**Computed density, maximum atomic spin moment and formation energy of crystals that contain palladium**

The table below lists density, maximum atomic spin moment and formation energy for 9 crystals that contain palladium, all calculated with PBEsol in VASP.

| crystal | structure | density (g/cm³) | max. spin moment of an atom (μB) | formation energy (eV/atom) |
|---|---|---|---|---|
| CoNi6Pd | P4/mmm | 9.80 | 1.771 | 0.017 |
| MnNi2Pd | Pmmm | 9.73 | 3.077 | −0.035 |
| Ni2PdPt | P2/m | 13.54 | 0.813 | 0.004 |
| FeCo3Ni3Pd | P-4m2 | 9.68 | 2.580 | 0.015 |
| Fe2Co3Pd3 | P-4m2 | 10.21 | 2.996 | 0.017 |
| VNi2Pd3Si3 | Amm2 | 8.15 | 0.844 | −0.514 |
| MnFe2Pd5Pt4 | Pmmm | 14.40 | 3.758 | −0.176 |
| Fe4CoPd | Pm | 9.10 | 2.684 | 0.059 |
| BaMnPd2 | P4/mmm | 8.36 | 3.977 | −0.070 |

We could not find any clear link between formation energy and maximum atomic spin moment in these results.